# Table of volume per atom and maximum atomic spin moment for crystals that contain manganese

The table lists the volume per atom and maximum atomic spin moment of 13 crystals that contain manganese, calculated with TPSS in VASP. Unlike the other columns, the mean atomic mass requires no calculation beyond the formula.

| crystal | structure | volume per atom (Å³) | mean atomic mass (u) | max. spin moment of an atom (μB) |
|---|---|---|---|---|
| Mg2Mn2N | P4/mmm | 14.1 | 34.5 | 3.765 |
| MnZn3 | Cu3Au type | 13.2 | 62.8 | 2.876 |
| MnRh2Sn | Heusler | 15.2 | 94.9 | 3.824 |
| MnNi3 | Cu3Au type | 11.0 | 57.8 | 3.212 |
| MnCo | CsCl type | 11.3 | 56.9 | 2.804 |
| MnNiPdPt | Pmmm | 13.6 | 103.8 | 3.677 |
| MnAg2Sn | Heusler | 18.1 | 97.3 | 3.975 |
| MnPt3 | Cu3Au type | 14.9 | 160.0 | 3.811 |
| Mn2Hg2N | Cmmm | 17.4 | 105.0 | 4.009 |
| MnSe | I-4m2 | 24.6 | 67.0 | 4.156 |
| YMn6Ge6 | P6/mmm | 13.9 | 65.7 | 2.075 |
| MnCoPdPt | P4mm | 13.6 | 103.8 | 3.182 |
| YMn6Ge4Sn2 | P-6m2 | 15.1 | 72.8 | 2.173 |

The volume per atom is largest for MnSe and smallest for MnNi3, at 24.6 Å³ and 11.0 Å³ respectively. Crystals with a larger maximum atomic spin moment tend to have a larger volume per atom. Counter to this, MnNi3 combines a larger maximum atomic spin moment than YMn6Ge6 (3.212 μB against 2.075 μB) with a smaller volume per atom (11.0 Å³ against 13.9 Å³).

These results do not establish that every crystal listed can be made. Some of the crystals exist only on paper.